Crystals that contain magnesium: calculated Poisson's ratio and volume per atom

This table summarises the Poisson's ratio and volume per atom of 10 crystals that contain magnesium. Each value comes from a SevenNet-l3i5+D3(BJ) calculation run in SevenNet 0.13.0.

| crystal | Poisson's ratio | volume per atom (Å³) |
|---|---|---|
| CaMg4O5 (Immm) | 0.2134 | 10.264 |
| SrMg3O4 (Pm-3m) | 0.2102 | 11.891 |
| MgHf2CdO6 (R3) | 0.3258 | 12.294 |
| Mg3CdO4 (P-43m) | 0.3613 | 13.044 |
| LaMg2TaO6 (C2/m) | 0.3547 | 13.423 |
| Sr3MgO4 (Pm-3m) | 0.2323 | 15.616 |
| MgCd4O5 (R3m) | 0.4148 | 15.798 |
| MgSn3O4 (Pmm2) | 0.2556 | 17.475 |
| MgHgSe2 (P6_3mc) | 0.3675 | 27.819 |
| MgZn2Cd3Te6 (P3m1) | 0.3653 | 32.345 |

Crystals with a larger volume per atom generally have a higher Poisson's ratio as well, although the trend is not without exceptions. MgSn3O4 and Mg3CdO4 go against this tendency. MgSn3O4 has the larger volume per atom (17.475 Å³ against 13.044 Å³), yet its Poisson's ratio is lower (0.2556 against 0.3613). Sr3MgO4 and MgHf2CdO6 provide a further counter-example. The volume per atom is larger for Sr3MgO4 than for MgHf2CdO6, at 15.616 Å³ and 12.294 Å³ respectively, whereas the Poisson's ratio of Sr3MgO4 (0.2323) is lower than that of MgHf2CdO6 (0.3258).